### Calculated formation energy and volume per atom of crystals of space group C2/m

The formation energy and volume per atom of 19 crystals of space group C2/m were calculated with MACE-MPA-0. The program was MACE. The results are in the table. The mean atomic mass needs no calculation of the crystal. The formula is enough.

| crystal | formation energy (eV/atom) | mean atomic mass (u) | volume per atom (Å³) |
|---|---|---|---|
| CdPb3Se4 | -0.5439 | 131.24 | 28.429 |
| TaNbSe5 | -0.4346 | 95.53 | 28.279 |
| IrTe2 | -0.3257 | 149.14 | 24.746 |
| HfNb | 0.0399 | 135.70 | 20.178 |
| Ta2Nb3As5 | -0.2924 | 101.52 | 18.594 |
| Nb2W5 | -0.0555 | 157.86 | 16.603 |
| TiW4 | -0.0821 | 156.65 | 16.051 |
| W3Mo2 | -0.0016 | 148.68 | 15.891 |
| La2YAlO6 | -3.4713 | 48.97 | 13.269 |
| Ta2NbAlCo8 | -0.2485 | 79.44 | 12.411 |
| Cu2P2O7 | -1.7478 | 27.37 | 11.848 |
| ZnGa4CdO8 | -1.7647 | 41.76 | 11.303 |
| Co2Cu | 0.1193 | 60.47 | 11.299 |
| ScCN | -0.5442 | 23.66 | 11.228 |
| Ti6C5 | -0.8973 | 31.57 | 11.159 |
| ZrGe3O8 | -2.1383 | 36.43 | 10.576 |
| HfGe3O8 | -2.2102 | 43.70 | 10.398 |
| NaLiTi2O4 | -2.6479 | 23.71 | 10.288 |
| Ti3Cr2N5 | -1.2535 | 31.76 | 9.015 |

CdPb3Se4 has the largest volume per atom in the table, 28.429 Å³. The smallest volume per atom belongs to Ti3Cr2N5, with 9.015 Å³. Crystals with a higher mean atomic mass mostly have a larger volume per atom as well. Compare Nb2W5 and CdPb3Se4. The mean atomic mass is higher for Nb2W5, 157.86 u against 131.24 u. Still, the volume per atom of Nb2W5 is smaller, 16.603 Å³ against 28.429 Å³. TiW4 and TaNbSe5 give a second exception. TiW4 has the higher mean atomic mass, 156.65 u against 95.53 u. Yet its volume per atom is smaller, at 16.051 Å³ against 28.279 Å³ for TaNbSe5. The mean atomic mass of IrTe2 is 149.14 u, close to the 148.68 u of W3Mo2. The volume per atom, however, is 24.746 Å³ for IrTe2 and 15.891 Å³ for W3Mo2.